## Computed minimum direct gap and surface energy of some films with (001) faces

Calculations with r2SCAN in the unnamed plane-wave code give the minimum direct gap and surface energy of the 13 films with (001) faces collected in the table.

<table>
<tr><th>crystal</th><th>crystal structure</th><th>film</th><th>minimum direct gap (eV)</th><th>surface energy (J/m²)</th></tr>
<tr><td>PbS(001)</td><td>rock salt</td><td>11.8 Å</td><td>1.8</td><td>0.17</td></tr>
<tr><td>ScN(001)</td><td>rock salt</td><td>11.3 Å</td><td>0.4</td><td>1.37</td></tr>
<tr><td>SiO2(001)</td><td>rutile</td><td>8.1 Å</td><td>3.4</td><td>2.81</td></tr>
<tr><td>ScVO4(001)</td><td>I4_1/a</td><td>7.9 Å</td><td>2.8</td><td>0.70</td></tr>
<tr><td>HfO2(001)</td><td>rutile</td><td>6.4 Å</td><td>4.9</td><td>1.77</td></tr>
<tr><td>Th2CeO6(001)</td><td>Immm</td><td>17.5 Å</td><td>2.0</td><td>1.38</td></tr>
<tr><td>BaTiS4(001)</td><td>C2/c</td><td>11.1 Å</td><td>1.7</td><td>0.29</td></tr>
<tr><td>TaInSe2S2(001)</td><td>P2_1/c</td><td>9.5 Å</td><td>0.8</td><td>0.08</td></tr>
<tr><td>Mg5Zn2O7(001)</td><td>C2/m</td><td>13.2 Å</td><td>3.2</td><td>1.60</td></tr>
<tr><td>InCl(001)</td><td>Cmcm</td><td>11.3 Å</td><td>2.1</td><td>0.15</td></tr>
<tr><td>MgSiO3(001)</td><td>C2/m</td><td>22.2 Å</td><td>3.5</td><td>1.70</td></tr>
<tr><td>AgCl(001)</td><td>rock salt</td><td>22.2 Å</td><td>2.7</td><td>0.23</td></tr>
<tr><td>GeO2(001)</td><td>P4_12_12</td><td>14.4 Å</td><td>2.8</td><td>1.68</td></tr>
</table>

The highest surface energy in the table belongs to SiO2(001), at 2.81 J/m², and the lowest to TaInSe2S2(001), at 0.08 J/m². Crystals with a larger minimum direct gap mostly have a higher surface energy as well. The tendency has exceptions. One is InCl(001), which has a larger minimum direct gap than ScN(001) (2.1 eV against 0.4 eV) but a surface energy of 0.15 J/m², lower than the 1.37 J/m² of ScN(001). Dividing the table into the 7 crystals that contain oxygen and those that do not gives mean surface energy values of 1.66 J/m² and 0.38 J/m² respectively.